**Crystals of space group Cmmm compared by Poisson's ratio, transverse speed of sound and mean nearest-neighbour distance**

This table holds Poisson's ratio, transverse speed of sound and mean nearest-neighbour distance for 14 crystals of space group Cmmm. The values come from CHGNet 0.3.0 calculations run in the chgnet package.

| crystal | Poisson's ratio | transverse speed of sound (km/s) | mean nearest-neighbour distance (Å) |
|---|---|---|---|
| AuPd3 | 0.443 | 1.15 | 2.8241 |
| NbGaSe2O2 | 0.364 | 2.07 | 2.2425 |
| TaRuO4 | 0.404 | 2.15 | 2.0167 |
| CoNiF4 | 0.353 | 2.22 | 2.0284 |
| VCoO4 | 0.286 | 2.52 | 1.8872 |
| MgCoF4 | 0.321 | 2.72 | 2.0221 |
| Y3InN4 | 0.347 | 2.81 | 2.4315 |
| HfSnO4 | 0.320 | 2.99 | 2.0910 |
| TaW2O8 | 0.317 | 3.43 | 1.9651 |
| VGaO4 | 0.319 | 3.58 | 1.9029 |
| W2SnO8 | 0.316 | 3.61 | 1.9740 |
| NbW2O8 | 0.322 | 3.67 | 1.9728 |
| Re2MoO9 | 0.266 | 3.75 | 1.8978 |
| MoTe2O9 | 0.230 | 4.12 | 1.9292 |

Of all entries, AuPd3 has the highest Poisson's ratio (0.443) and MoTe2O9 the lowest Poisson's ratio (0.230). In most pairs, the crystal with the higher Poisson's ratio also has the larger mean nearest-neighbour distance. TaRuO4 and Y3InN4 go against this. The Poisson's ratio is 0.404 for TaRuO4 and 0.347 for Y3InN4, while the mean nearest-neighbour distance is 2.0167 Å for TaRuO4 and 2.4315 Å for Y3InN4, so TaRuO4 has the smaller mean nearest-neighbour distance despite its higher Poisson's ratio. For the 10 crystals that contain oxygen, the mean Poisson's ratio is 0.314. For all other crystals it is 0.366.